Calculated change in volume per atom and substitution energy of tin-doped crystals

Here we collect the change in volume per atom and substitution energy of 10 tin-doped crystals. The values come from calculations with PBE+D3(BJ), run in GPAW.

| crystal | crystal structure | defect | change in volume (%) | substitution energy (eV) |
|---|---|---|---|---|
| BiTe | P-3m1 | Sn-doped, cell of 36 atoms | −0.33 | 0.0 |
| Ga3InTe4 | P3m1 | Sn-doped, cell of 32 atoms | 0.00 | 0.7 |
| GaS | P6_3/mmc | Sn-doped, +1% biaxial strain in the (0001) plane, cell of 32 atoms | 0.56 | 1.8 |
| GaInTeSe | P-6m2 | Sn-doped, −0.5% biaxial strain in the (0001) plane, cell of 32 atoms | 0.60 | 1.0 |
| InSe | P6_3/mmc | Sn-doped, cell of 32 atoms | 0.62 | 1.0 |
| Al4TeSeS2 | P3m1 | Sn-doped, cell of 32 atoms | 0.94 | 1.6 |
| RhAsI | P3m1 | Sn-doped, cell of 27 atoms | 1.58 | 0.0 |
| Ga3InS4 | P3m1 | Sn-doped, cell of 32 atoms | 1.78 | 1.6 |
| Ga2In2TeSe3 | P3m1 | Sn-doped, cell of 32 atoms | 1.82 | 0.9 |
| HfPtSe4 | P-3m1 | Sn-doped, cell of 24 atoms | 3.27 | −0.1 |

The substitution energy and the change in volume per atom show no clear relation in this table. The change in volume per atom is largest for Sn-doped HfPtSe4, at 3.27 %. It is smallest for Sn-doped BiTe, at −0.33 %. The mean change in volume per atom is 0.61 % for the 5 crystals that contain tellurium. It is 1.56 % for the remaining ones.

The energies are for neutral defects. Atoms are taken from or given to the pure elements.